# Comparing lattice thermal conductivity at 300 K, mean nearest-neighbour distance and minimum optical phonon frequency across crystals that contain tin

This table lists the lattice thermal conductivity at 300 K, mean nearest-neighbour distance and minimum optical phonon frequency of 7 crystals that contain tin. The values were calculated with PBEsol in the unnamed code.

```
crystal            lattice thermal conductivity at 300 K (W/(m K))  mean nearest-neighbour distance (Å)  min. optical phonon at Γ (cm⁻¹)
Si7Sn (Amm2)                                                    37                                 2.38                            56.64
Ge5SnN8 (R-3m)                                                  31                                 1.94                           121.17
Si3SnO8 (C2/m)                                                  18                                 1.81                           172.74
Cu2ZnSnS4 (I-42m)                                               13                                 2.30                            73.29
Cu2ZnSnS4 (P-42m)                                               13                                 2.30                            68.71
Cu2ZnSnS4 (I-4)                                                 12                                 2.30                            77.01
Cu2ZnSnS4 (P-42c)                                               12                                 2.30                            64.96
```

When the minimum optical phonon frequency is higher, the mean nearest-neighbour distance is usually smaller. The mean minimum optical phonon frequency differs between two groups. It is 70.99 cm⁻¹ for the 4 crystals that contain sulfur. It is 116.85 cm⁻¹ for the others. Of all crystals in the table, Si3SnO8 has the highest minimum optical phonon frequency, at 172.74 cm⁻¹. Si7Sn has the lowest minimum optical phonon frequency, at 56.64 cm⁻¹.